# Computed maximum gap near the Fermi level, change in volume per atom and distance to the site's neighbours for point defects in crystals that contain sulfur

Below are the calculated maximum gap near the Fermi level, change in volume per atom and distance to the site's neighbours of 10 point defects in crystals that contain sulfur. All values come from r2SCAN calculations in the unnamed plane-wave code.

```json
[
  {"crystal": "InS", "crystal structure": "Pnnm", "defect": "6.25% Pb", "max. gap near the Fermi level (eV)": 0.69, "change in volume (%)": -0.8, "mean distance to neighbours (Å)": 2.7902},
  {"crystal": "BaAl2Se2S2", "crystal structure": "Cccm", "defect": "6.25% As", "max. gap near the Fermi level (eV)": 2.54, "change in volume (%)": 0.1, "mean distance to neighbours (Å)": 2.4562},
  {"crystal": "NaCrS2", "crystal structure": "R-3m", "defect": "P-doped, cell of 28 atoms", "max. gap near the Fermi level (eV)": 0.94, "change in volume (%)": 0.4, "mean distance to neighbours (Å)": 2.3577},
  {"crystal": "CuBS2", "crystal structure": "I-42d", "defect": "10% Zn", "max. gap near the Fermi level (eV)": 1.85, "change in volume (%)": 0.5, "mean distance to neighbours (Å)": 2.3089},
  {"crystal": "CdHgS2", "crystal structure": "Pna2_1", "defect": "Se-doped, cell of 32 atoms", "max. gap near the Fermi level (eV)": 0.68, "change in volume (%)": 0.8, "mean distance to neighbours (Å)": 2.6501},
  {"crystal": "Pb6Te2Se3S", "crystal structure": "C2/m", "defect": "11.1% Cl", "max. gap near the Fermi level (eV)": 0.85, "change in volume (%)": 0.9, "mean distance to neighbours (Å)": 3.2263},
  {"crystal": "Cu2SiS3", "crystal structure": "Cmc2_1", "defect": "Se-doped, cell of 36 atoms", "max. gap near the Fermi level (eV)": 1.50, "change in volume (%)": 1.0, "mean distance to neighbours (Å)": 2.3615},
  {"crystal": "Mg2InAgS4", "crystal structure": "I-42m", "defect": "5% Bi", "max. gap near the Fermi level (eV)": 0.73, "change in volume (%)": 2.1, "mean distance to neighbours (Å)": 2.8269},
  {"crystal": "Na2SO4", "crystal structure": "Fddd", "defect": "F-doped, cell of 28 atoms", "max. gap near the Fermi level (eV)": 3.03, "change in volume (%)": 3.0, "mean distance to neighbours (Å)": 2.1503},
  {"crystal": "GaCdSbS", "crystal structure": "R3m", "defect": "Pb-doped, cell of 28 atoms", "max. gap near the Fermi level (eV)": 0.29, "change in volume (%)": 3.1, "mean distance to neighbours (Å)": 2.8474}
]
```

The largest distance to the site's neighbours belongs to Pb6Te2Se3S with 11.1% Cl (3.2263 Å). The smallest belongs to F-doped Na2SO4 (2.1503 Å). In general, the maximum gap near the Fermi level is smaller where the distance to the site's neighbours is larger. Pb6Te2Se3S with 11.1% Cl and Se-doped CdHgS2 run against this tendency. The distance to the site's neighbours is 3.2263 Å for Pb6Te2Se3S with 11.1% Cl and 2.6501 Å for Se-doped CdHgS2, but the maximum gap near the Fermi level of Pb6Te2Se3S with 11.1% Cl, 0.85 eV, is larger than that of Se-doped CdHgS2, 0.68 eV.